Band gap, surface energy and ionisation energy of films with (11-20) faces

Here are 7 films with (11-20) faces. For each I give the band gap, surface energy and ionisation energy as I calculated them at the LDA level with GPAW.

| crystal | crystal structure | film | band gap (eV) | surface energy (J/m²) | ionisation energy (eV) |
|---|---|---|---|---|---|
| Zn2AsBr(11-20) | R3m | 4.0 Å | 2.31 | 0.30 | 5.94 |
| MgHgS2(11-20) | R3m | 4.1 Å | 2.49 | 0.40 | 6.29 |
| GaInSb2(11-20) | P3m1 | 6.6 Å | 0.43 | 0.52 | 5.11 |
| AlBAs2(11-20) | R3m | 16.4 Å | 0.15 | 0.66 | 4.79 |
| Si2Ge2SnC(11-20) | P3m1 | 3.8 Å | 0.59 | 1.02 | 5.11 |
| B2SbAs(11-20) | R3m | 3.5 Å | 0.98 | 1.18 | 5.34 |
| HfSiC2(11-20) | P3m1 | 6.7 Å | 1.13 | 1.76 | 4.06 |

I get the highest surface energy for HfSiC2(11-20) (1.76 J/m²) and the lowest surface energy for Zn2AsBr(11-20) (0.30 J/m²). There is a loose tendency for crystals with a higher ionisation energy to have a lower surface energy. Compare B2SbAs(11-20) with AlBAs2(11-20). The ionisation energy of B2SbAs(11-20) is 5.34 eV, that of AlBAs2(11-20) 4.79 eV, but the surface energy of B2SbAs(11-20), 1.18 J/m², is higher than that of AlBAs2(11-20), 0.66 J/m².